I ran PBE+U calculations in VASP for 9 crystals of space group Imm2 that contain fluorine, and the table gives the resulting maximum atomic spin moment, lattice parameter b and lattice parameter a.

```
crystal	max. spin moment of an atom (μB)	b (Å)	a (Å)
Mn4O3F5	4.35	7.215	6.255
Na2Fe2F7	4.42	10.666	7.334
KNaFe2F7	4.42	11.003	7.425
Li2CrFeF7	3.78	10.801	7.443
Li2Fe2F7	4.43	10.921	7.469
NaMn2TlF7	4.61	11.061	7.584
Li2MnFeF7	4.64	10.846	7.672
In2FeNiF7	4.39	10.664	7.693
Li2VFeF7	3.78	10.659	7.754
```

Crystals with a larger lattice parameter b mostly had a larger maximum atomic spin moment as well. One exception was KNaFe2F7: its lattice parameter b was larger than that of Li2MnFeF7 (11.003 Å against 10.846 Å), yet its maximum atomic spin moment was smaller (4.42 μB against 4.64 μB). The comparison of Li2CrFeF7 with In2FeNiF7 was one more case that did not follow the trend. The lattice parameter b was larger for Li2CrFeF7, at 10.801 Å compared with 10.664 Å for In2FeNiF7, yet the maximum atomic spin moment of Li2CrFeF7 was smaller, at 3.78 μB compared with 4.39 μB.